Calculations with PBE+D3(BJ) in the unnamed plane-wave code provided the mean nearest-neighbour distance and band gap of the 18 crystals that contain aluminium listed here. Unlike the other columns, the mean atomic mass requires no calculation beyond the formula.

| crystal | structure | mean nearest-neighbour distance (Å) | mean atomic mass (u) | band gap (eV) |
|---|---|---|---|---|
| Al4AsN3 | P3m1 | 2.0166 | 28.11 | 0.0 |
| Al4PN3 | P3m1 | 1.9904 | 22.62 | 0.0 |
| Al3GaTe2Se2 | P3m1 | 2.5281 | 70.48 | 0.8 |
| AlBP2 | Imm2 | 2.0591 | 24.93 | 0.0 |
| Al3B5Sb8 | P3m1 | 2.2763 | 69.32 | 0.0 |
| Al2AsN | P3m1 | 2.2350 | 35.72 | 0.0 |
| Ti2AlPd3Cl2 | I-4m2 | 2.4769 | 64.11 | 0.0 |
| AlB2P3 | P-3m1 | 2.0120 | 23.59 | 0.0 |
| AlBAs2 | P-3m1 | 2.1706 | 46.91 | 0.0 |
| Hf2AlPd3Cl2 | I-4m2 | 2.5780 | 96.77 | 0.0 |
| Al2B2PN3 | Imm2 | 1.6707 | 18.57 | 0.0 |
| Al3B5N8 | P3m1 | 1.6315 | 15.44 | 0.0 |
| AlBN2 | Imm2 | 1.6288 | 16.45 | 2.3 |
| Al2B2AsN3 | Pmm2 | 1.6894 | 24.07 | 0.8 |
| Al2GaTl3TeSe5 | Cm | 2.5189 | 104.94 | 0.4 |
| AlN | rock salt | 2.0177 | 20.49 | 4.7 |
| AlB5SbN5 | Cm | 1.5538 | 22.74 | 0.0 |
| Al2PBr | Cm | 2.3671 | 41.21 | 0.0 |

The mean nearest-neighbour distance and the mean atomic mass tend to rise together: a larger mean nearest-neighbour distance usually comes with a higher mean atomic mass. AlN and Al2B2AsN3 run against this tendency. The mean nearest-neighbour distance is 2.0177 Å for AlN and 1.6894 Å for Al2B2AsN3, but the mean atomic mass of AlN, 20.49 u, is lower than that of Al2B2AsN3, 24.07 u. The same holds for Al2B2PN3 relative to AlB5SbN5: the mean nearest-neighbour distance is larger for Al2B2PN3 (1.6707 Å vs. 1.5538 Å), whereas the mean atomic mass is lower (18.57 u vs. 22.74 u).